The table below holds the gap between filled and empty levels and distance to the site's neighbours of 12 lead-doped crystals that contain sulfur, obtained from r2SCAN calculations performed in the unnamed plane-wave code.

```
crystal	crystal structure	defect	gap between filled and empty levels (eV)	mean distance to neighbours (Å)
ZnAg2SnS4	I-42m	Pb-doped, cell of 32 atoms	0.185	2.535
Na2H6SeSO10	P1	Pb-doped, cell of 40 atoms	1.544	2.600
SrSnS3	Pnma	Pb-doped, cell of 40 atoms	0.559	2.682
GaS	–	Pb-doped, sheet, cell of 36 atoms	0.438	2.716
AlIn3S6	R3	Pb-doped, cell of 40 atoms	0.000	2.741
Cu2ZnSnS4	I-4	Pb-doped, cell of 32 atoms	0.385	2.753
Cu2AgPS4	Pmn2_1	Pb-doped, cell of 32 atoms	0.384	2.763
Cu2BiSbS4	Pmn2_1	Pb-doped, cell of 32 atoms	0.000	2.765
GaInS3	R3c	Pb-doped, cell of 40 atoms	0.000	2.775
InAgS2	Fdd2	Pb-doped, −1% biaxial strain in the (110) plane, cell of 32 atoms	0.000	2.811
CdAg2SnSeS3	Cm	Pb-doped, cell of 32 atoms	0.000	2.858
InBi2SbTe4S2	–	Pb-doped, sheet, cell of 20 atoms	0.000	3.113
```

In most cases, the gap between filled and empty levels is smaller where the distance to the site's neighbours is larger. Pb-doped GaS departs from this trend: its distance to the site's neighbours of 2.716 Å exceeds the 2.535 Å of Pb-doped ZnAg2SnS4, yet its gap between filled and empty levels of 0.438 eV is larger than the 0.185 eV of Pb-doped ZnAg2SnS4. Crystals that contain indium, 4 in number, average 2.860 Å in distance to the site's neighbours, while the rest average 2.709 Å. At the extremes of distance to the site's neighbours lie Pb-doped InBi2SbTe4S2, with 3.113 Å, and Pb-doped ZnAg2SnS4, with 2.535 Å.